For 11 crystals that contain mercury we now have volume per atom and bulk modulus, calculated at the PBE level in VASP 6.6.1. They are all in the table.

| crystal | structure | volume per atom (Å³) | bulk modulus (GPa) |
|---|---|---|---|
| Ni2HgSi | P4/mmm | 13.577 | 135 |
| Zn2BeHgS4 | P3m1 | 20.211 | 66 |
| HgAl2Se4 | spinel | 23.770 | 62 |
| AuHg | NiAs type | 23.980 | 63 |
| CdHg4S5 | I-4m2 | 26.840 | 51 |
| Zn3HgTe2Se2 | P3m1 | 28.262 | 45 |
| Zn2HgTe2S | P3m1 | 28.569 | 43 |
| Cd2HgSe3 | P3m1 | 30.175 | 44 |
| Hg2TeSe | P3m1 | 33.881 | 37 |
| ZnCdHgTe3 | Cm | 34.032 | 37 |
| CsHgSb | P6_3/mmc | 42.407 | 19 |

Volume per atom and bulk modulus tend to move in opposite directions here: where the volume per atom is larger, the bulk modulus is mostly lower. AuHg and HgAl2Se4 don't fit this. The volume per atom of AuHg is larger (23.980 Å³ vs. 23.770 Å³), but its bulk modulus of 63 GPa is higher than the 62 GPa of HgAl2Se4. The volume per atom runs from 13.577 Å³ for Ni2HgSi up to 42.407 Å³ for CsHgSb.